The table below lists the volume per atom, density and formation energy of 9 crystals that contain phosphorus, which I calculated with PBEsol in VASP. I have included the mean atomic mass, but it was not calculated in the same sense as the other columns. It comes from the formula alone.

| crystal | structure | volume per atom (Å³) | density (g/cm³) | formation energy (eV/atom) | mean atomic mass (u) |
|---|---|---|---|---|---|
| Ga5InSb2AsP3 | Pm | 24.0 | 5.04 | -0.23 | 73 |
| K2Zr2Au2PN3 | Fmm2 | 23.8 | 5.08 | -0.57 | 73 |
| In4B2As3P3 | Cm | 21.1 | 5.23 | -0.01 | 67 |
| Zr6P5C | C2/m | 17.2 | 5.76 | -1.32 | 60 |
| Al3GaP2N2 | Pm | 14.9 | 3.36 | -0.63 | 30 |
| Si3P2N2 | P2_1/m | 14.3 | 2.89 | -0.44 | 25 |
| InB4P5 | Cm | 13.6 | 3.82 | -0.17 | 31 |
| MgNi2P | Pnma | 12.5 | 5.76 | -0.62 | 43 |
| B6As3P2N | P3m1 | 11.7 | 4.33 | -0.05 | 30 |

If we sort the table by volume per atom, B6As3P2N comes at one end with 11.7 Å³ and Ga5InSb2AsP3 at the other with 24.0 Å³. Broadly, I see mean atomic mass and volume per atom rising and falling together here, in the sense that a higher mean atomic mass tends to come with a larger volume per atom. I would point to MgNi2P and Al3GaP2N2 as a case that goes against this. Although MgNi2P has the higher mean atomic mass (43 u, compared with 30 u), its volume per atom (12.5 Å³) is smaller than that of Al3GaP2N2 (14.9 Å³).

I should add that calculations of this kind cannot show whether every crystal here can be made. Some exist only on paper.